Point defects in crystals that contain carbon, computed density of states near the Fermi level, distance to the site's neighbours and change in volume per atom

Calculated density of states near the Fermi level, distance to the site's neighbours and change in volume per atom for 8 point defects in crystals that contain carbon follow. Method: PBEsol, program: VASP.

```
crystal      crystal structure                      defect  DOS within 0.4 eV of the Fermi level (states/eV per atom)  mean distance to neighbours (Å)  change in volume (%)
Hf2SnC                P6_3/mmc  In-doped, cell of 32 atoms                                                      0.343                           3.1800                 0.153
Si3Ge4Sn3C2               Pmm2                      25% As                                                      0.275                           2.5341                 0.881
Mo2C                      Pbcn                      25% Si                                                      0.609                           2.3476                 8.666
TaC                    WC type   O-doped, cell of 36 atoms                                                      0.691                           2.3028                −0.230
Si3Ge2SnC2                Pmm2   P-doped, cell of 32 atoms                                                      0.283                           2.2967                 4.118
ZrHf2CN2                I4/mmm  Ti-doped, cell of 30 atoms                                                      0.232                           2.2348                −1.397
Zr2Hf2CN3                 R-3m  Ta-doped, cell of 32 atoms                                                      0.275                           2.2337                −0.809
Si5Ge2C3                   R3m                     8.33% B                                                      0.198                           1.9657                 1.556
```

Change in volume per atom is largest for Mo2C with 25% Si, at 8.666 %, and smallest for Ti-doped ZrHf2CN2, at −1.397 %. Within these crystals, density of states near the Fermi level says little about change in volume per atom. For the 3 crystals that contain hafnium, the mean change in volume per atom comes to −0.684 %. The other crystals give 2.998 %.